# Calculated minimum direct gap and mean nearest-neighbour distance of crystals of three elements

Calculations with PBE in the unnamed plane-wave code gave the minimum direct gap and mean nearest-neighbour distance of 7 crystals of three elements, which are listed in the table. No calculation was needed for the mean atomic mass, which followed from the formula.

```json
[
  {"crystal": "Zn2CdTe3", "structure": "I-4m2", "minimum direct gap (eV)": 0.8, "mean atomic mass (u)": 104.3, "mean nearest-neighbour distance (Å)": 2.7148},
  {"crystal": "CdCo2O4", "structure": "Pmmn", "minimum direct gap (eV)": 0.4, "mean atomic mass (u)": 42.0, "mean nearest-neighbour distance (Å)": 1.9583},
  {"crystal": "Cs2SnI6", "structure": "Fm-3m", "minimum direct gap (eV)": 0.3, "mean atomic mass (u)": 127.3, "mean nearest-neighbour distance (Å)": 3.2102},
  {"crystal": "KBrO3", "structure": "R3m", "minimum direct gap (eV)": 4.0, "mean atomic mass (u)": 33.4, "mean nearest-neighbour distance (Å)": 1.9237},
  {"crystal": "MgGeO3", "structure": "R-3", "minimum direct gap (eV)": 3.8, "mean atomic mass (u)": 29.0, "mean nearest-neighbour distance (Å)": 1.9206},
  {"crystal": "CuBiBr4", "structure": "Cmmm", "minimum direct gap (eV)": 0.7, "mean atomic mass (u)": 98.7, "mean nearest-neighbour distance (Å)": 2.7457},
  {"crystal": "BiPO4", "structure": "Pbcn", "minimum direct gap (eV)": 3.3, "mean atomic mass (u)": 50.7, "mean nearest-neighbour distance (Å)": 1.7113}
]
```

- Across the table, the minimum direct gap ranged from 0.3 eV for Cs2SnI6 to 4.0 eV for KBrO3.
- The mean nearest-neighbour distance mostly fell as the minimum direct gap rose across the table.
- KBrO3 (minimum direct gap 4.0 eV, mean nearest-neighbour distance 1.9237 Å) and BiPO4 (minimum direct gap 3.3 eV, mean nearest-neighbour distance 1.7113 Å) did not fit: the crystal with the larger minimum direct gap had the larger mean nearest-neighbour distance.
- The 4 crystals that contain oxygen had a mean minimum direct gap of 2.9 eV. The others had a mean of 0.6 eV.